Substitution energy, distance to the site's neighbours and change in volume per atom for a set of arsenic-doped crystals

Listed here are 7 arsenic-doped crystals together with their substitution energy, distance to the site's neighbours and change in volume per atom, each obtained from an LDA calculation in GPAW.

<table>
<tr><th>crystal</th><th>crystal structure</th><th>defect</th><th>substitution energy (eV)</th><th>mean distance to neighbours (Å)</th><th>change in volume (%)</th></tr>
<tr><td>Mg3SeS2</td><td>P-3m1</td><td>As-doped, cell of 24 atoms</td><td>2.351</td><td>2.665</td><td>0.096</td></tr>
<tr><td>SiC</td><td>R-3m</td><td>As-doped, cell of 28 atoms</td><td>1.767</td><td>1.964</td><td>0.314</td></tr>
<tr><td>NbSiC2</td><td>P6_3mc</td><td>As-doped, cell of 32 atoms</td><td>1.062</td><td>2.417</td><td>2.898</td></tr>
<tr><td>Si11Ge</td><td>P3m1</td><td>As-doped, cell of 36 atoms</td><td>0.416</td><td>2.418</td><td>0.277</td></tr>
<tr><td>Si9Ge</td><td>R3m</td><td>As-doped, cell of 40 atoms</td><td>0.310</td><td>2.419</td><td>0.028</td></tr>
<tr><td>GaP</td><td>zinc blende</td><td>As-doped, cell of 32 atoms</td><td>0.183</td><td>2.415</td><td>0.629</td></tr>
<tr><td>Si2GeSn</td><td>P3m1</td><td>As-doped, cell of 32 atoms</td><td>0.116</td><td>2.557</td><td>0.097</td></tr>
</table>

As a rule, though with some exceptions, the crystals with the larger changes in volume per atom have the smaller distances to the site's neighbours. Not every pair follows the pattern. For As-doped NbSiC2 and As-doped SiC, the changes in volume per atom are 2.898 % and 0.314 %, so As-doped NbSiC2 has the larger change in volume per atom, yet the distances to the site's neighbours are 2.417 Å and 1.964 Å, and the distance to the site's neighbours of As-doped NbSiC2 is the larger one. The defects are neutral, and their energies are given for atoms exchanged with the pure elements.